**Films with (001) faces and their calculated surface energy and mean nearest-neighbour distance**

Listed below are surface energy and mean nearest-neighbour distance for 10 films with (001) faces. None of the values is measured, since all come from PET-OMat-S calculations in UPET.

```
crystal         crystal structure    film  surface energy (J/m²)  mean nearest-neighbour distance (Å)
BaBr2(001)                   Pnma  19.7 Å                  0.159                               3.2748
PdTe2(001)                   Pa-3  13.4 Å                  0.217                               2.7340
Ni3Sn2Sb2(001)               C2/m  10.2 Å                  0.679                               2.5689
Zn2Cu3(001)                  Immm  13.3 Å                  1.563                               2.5444
PtRuSiGe(001)                P2_1  14.7 Å                  1.003                               2.5044
Fe(001)                       fcc  20.5 Å                  2.584                               2.4444
Ni2RuSi6(001)                Immm  17.5 Å                  1.454                               2.3554
Co2SiGe(001)                 P2_1   4.6 Å                  1.718                               2.2835
TiN(001)                rock salt  18.8 Å                  1.103                               2.0955
VO2(001)                 P4_2/mnm   4.3 Å                  1.671                               1.8239
```

Crystals with a larger mean nearest-neighbour distance tend to have a lower surface energy. Fe(001) runs against this tendency when compared with TiN(001). Its mean nearest-neighbour distance is larger, with 2.4444 Å as opposed to 2.0955 Å. Its surface energy, however, is higher, with 2.584 J/m² as opposed to 1.103 J/m². BaBr2(001) shows the largest mean nearest-neighbour distance in the table, with 3.2748 Å. VO2(001) lies at the other end, with 1.8239 Å.